**Crystals of space group R3m: computed elastic constant C13, longitudinal speed of sound and bulk modulus**

Collected here are the elastic constant C13, longitudinal speed of sound and bulk modulus of 8 crystals of space group R3m, as obtained from PET-OMAD-S calculations in UPET.

| crystal | C13 (GPa) | longitudinal speed of sound (km/s) | bulk modulus (GPa) |
|---|---|---|---|
| HgCdTe2 | 27.4 | 2.78 | 38.8 |
| ZnInSbTe | 24.5 | 3.59 | 43.4 |
| ZnIn4As4S | 32.4 | 4.03 | 54.6 |
| Ge9Sn | 30.9 | 4.41 | 58.9 |
| Al3Ga2As5 | 33.3 | 5.15 | 65.8 |
| AlCdPS | 46.1 | 5.41 | 71.5 |
| HfNbSiC | 127.3 | 5.24 | 168.4 |
| YSc2In2N5 | 90.4 | 6.96 | 177.7 |

The elastic constant C13 spans from 24.5 GPa for ZnInSbTe up to 127.3 GPa for HfNbSiC. In most cases, a crystal with a higher elastic constant C13 also has a higher bulk modulus. For HgCdTe2 and ZnInSbTe the tendency does not hold. With 27.4 GPa, the elastic constant C13 of HgCdTe2 is higher than the 24.5 GPa of ZnInSbTe, yet its bulk modulus, 38.8 GPa, is lower than 43.4 GPa.